The table we put together listed the mean nearest-neighbour distance and band gap of 11 films with (010) faces that contain fluorine, all calculated with PBEsol in Quantum ESPRESSO 7.5.

| crystal | crystal structure | film | mean nearest-neighbour distance (Å) | band gap (eV) |
|---|---|---|---|---|
| Li2MnO2F(010) | Cc | 4.4 Å | 1.8584 | 0.427 |
| CsSO2F(010) | Pnma | 6.3 Å | 1.8627 | 4.412 |
| CrF2(010) | P2_1/c | 9.3 Å | 1.9546 | 0.000 |
| NaCoF4(010) | Cmmm | 7.1 Å | 1.9625 | 0.265 |
| MgFeF4(010) | Cmmm | 10.2 Å | 1.9685 | 0.000 |
| CaZnF4(010) | Cmmm | 10.6 Å | 2.0696 | 4.317 |
| CaF2(010) | – | 7 Å, F at the surface | 2.2341 | 6.638 |
| CaPbF4(010) | P2_1/m | 7.5 Å | 2.2662 | 4.707 |
| Ca2ClF3(010) | – | 7 Å, Cl at the surface | 2.2948 | 6.010 |
| PbF2(010) | Pnma | 3.9 Å | 2.3109 | 4.516 |
| Ca2BrF3(010) | – | 7 Å, Br at the surface | 2.3176 | 5.152 |

We saw mean nearest-neighbour distance follow band gap in the main, so that a larger band gap usually went with a larger mean nearest-neighbour distance. CsSO2F(010) and MgFeF4(010) were among the cases that broke the trend. With 4.412 eV, CsSO2F(010) had a band gap that was larger than the 0.000 eV of MgFeF4(010), and still its mean nearest-neighbour distance of 1.8627 Å was smaller than the 1.9685 Å of MgFeF4(010). The 5 crystals that contain calcium had a mean band gap of 5.365 eV, compared with 1.603 eV for the others.